## Band gaps of crystals that contain selenium

This file holds band gaps for 6 crystals that contain selenium. The values come from r2SCAN+rVV10 calculations run in VASP. Structure relaxation was done with PBE+D3(BJ) prior to the calculations listed here. Unlike the other values, the mean atomic mass does not come from the calculations. It is fixed by the formula.

```json
[
  {"crystal": "In4Se3S (P-6m2)", "band gap (eV)": 0.703, "mean atomic mass (u)": 91},
  {"crystal": "Al4Se3S (P-6m2)", "band gap (eV)": 1.454, "mean atomic mass (u)": 47},
  {"crystal": "WMoSe4 (Pmma)", "band gap (eV)": 0.856, "mean atomic mass (u)": 99},
  {"crystal": "Ga4Se3S (P-6m2)", "band gap (eV)": 1.201, "mean atomic mass (u)": 68},
  {"crystal": "Ga2TeSe (Cm)", "band gap (eV)": 0.860, "mean atomic mass (u)": 87},
  {"crystal": "V2W2TeSe7 (P3m1)", "band gap (eV)": 0.000, "mean atomic mass (u)": 96}
]
```

Crystals with a higher mean atomic mass mostly have a smaller band gap. There are exceptions. Compare WMoSe4 and In4Se3S. WMoSe4 has the higher mean atomic mass, 99 u against 91 u. But its band gap is larger, 0.856 eV against 0.703 eV.